**Summary of change in volume per atom and distance to the site's neighbours for point defects in crystals that contain silicon**

All values in the table are calculated. They cover the change in volume per atom and distance to the site's neighbours of 17 point defects in crystals that contain silicon and come from PBEsol runs in VASP.

| crystal | crystal structure | defect | change in volume (%) | mean distance to neighbours (Å) |
|---|---|---|---|---|
| Si4SnC5 | P3m1 | N-doped, cell of 40 atoms | −0.5 | 1.958 |
| Si3SnC4 | Amm2 | N-doped, cell of 32 atoms | −0.7 | 1.980 |
| Si3C | R-3m | 4.17% P | 0.9 | 2.025 |
| NbSiC2 | R3m | Al-doped, cell of 28 atoms | 1.0 | 2.051 |
| Si7C | P-43m | Ge-doped, cell of 32 atoms | 0.5 | 2.113 |
| SrSi6N8 | Imm2 | Ge-doped, cell of 30 atoms | 6.0 | 2.303 |
| ZnCuAgSiTe4 | I-4 | B-doped, cell of 32 atoms | −2.6 | 2.310 |
| Si13Ge3 | Cm | 7.69% P | −1.4 | 2.330 |
| MgZnSi2As4 | I-4 | 25% Ga | 1.2 | 2.433 |
| CoRuSi | P-62m | 16.7% Ni | −2.6 | 2.518 |
| LaIrSi3 | I4mm | 6.67% Al | 0.7 | 2.612 |
| Cr3Si | Pm-3n | Ti-doped, cell of 32 atoms | 1.1 | 2.625 |
| Hf3Ti5Si8 | Pm | 6.25% Al | 0.8 | 2.651 |
| TiNbSi4 | Amm2 | Ta-doped, cell of 30 atoms | 0.7 | 2.669 |
| CaIn2Si2 | Cmm2 | Ge-doped, cell of 30 atoms | 0.2 | 2.780 |
| SiSn | P3m1 | 16.7% Mg | 2.8 | 2.842 |
| Zr2Si | I4/mcm | Sc-doped, cell of 24 atoms | 0.1 | 3.193 |

The largest distance to the site's neighbours belongs to Sc-doped Zr2Si (3.193 Å), the smallest distance to the site's neighbours to N-doped Si4SnC5 (1.958 Å). Across these crystals, the change in volume per atom shows no clear trend with the distance to the site's neighbours. The distance to the site's neighbours hardly separates Ge-doped SrSi6N8 (2.303 Å) from B-doped ZnCuAgSiTe4 (2.310 Å), yet their changes in volume per atom are 6.0 % and −2.6 %.